What follows is a set of 11 crystals of space group Fd-3m, with the formation energy and minimum optical phonon frequency of each worked out by calculation with PET-OMat-S in UPET.

| crystal | formation energy (eV/atom) | min. optical phonon at Γ (cm⁻¹) |
|---|---|---|
| MgAl | 0.075 | 157.6 |
| LiZn | -0.227 | 139.3 |
| LiIn | -0.260 | 113.3 |
| LiCd | -0.271 | 110.6 |
| NaIn | -0.143 | 75.9 |
| SnS2 | -0.385 | 65.7 |
| NaTl | -0.123 | 57.6 |
| NaAu | -0.310 | 48.7 |
| MnTe2 | -0.239 | 46.0 |
| Pt3S4 | -0.294 | -31.6 |
| NaSb | -0.122 | -109.0 |

As far as this table goes, the minimum optical phonon frequency and the formation energy seem to be unrelated. No crystal in the table has a formation energy above that of MgAl, which comes to 0.075 eV/atom, and none falls below that of SnS2, at -0.385 eV/atom.

A negative entry among the phonon frequencies below should be read as an imaginary frequency. Its presence means that this form of the structure is not stable.